Computed transverse speed of sound and Young's modulus of crystals of three elements

The table contains 8 crystals of three elements together with their transverse speed of sound and Young's modulus, which were calculated with PBE in VASP 6.6.1.

| crystal | transverse speed of sound (km/s) | Young's modulus (GPa) |
|---|---|---|
| YScN2 (P4/mmm) | 5.12 | 317.08 |
| Al4RhIr3 (Im-3m) | 2.94 | 267.69 |
| LuGaO3 (R3c) | 2.77 | 165.17 |
| Ba3CdO4 (Pm-3m) | 2.44 | 91.65 |
| Zn2SeO (Cmmm) | 2.25 | 70.10 |
| Zn2TeSe (R3m) | 2.14 | 62.22 |
| Na2TeO4 (Fddd) | 2.09 | 39.33 |
| Cd4Te3S (P-43m) | 1.59 | 36.47 |

Sorted by transverse speed of sound, the table was also sorted by Young's modulus, with no crystal out of place. The 3 crystals that contain tellurium had a mean transverse speed of sound of 1.94 km/s, while the mean for the remaining crystals was 3.10 km/s. YScN2 had the highest transverse speed of sound of all the crystals, 5.12 km/s, whereas the transverse speed of sound of Cd4Te3S was the lowest, 1.59 km/s.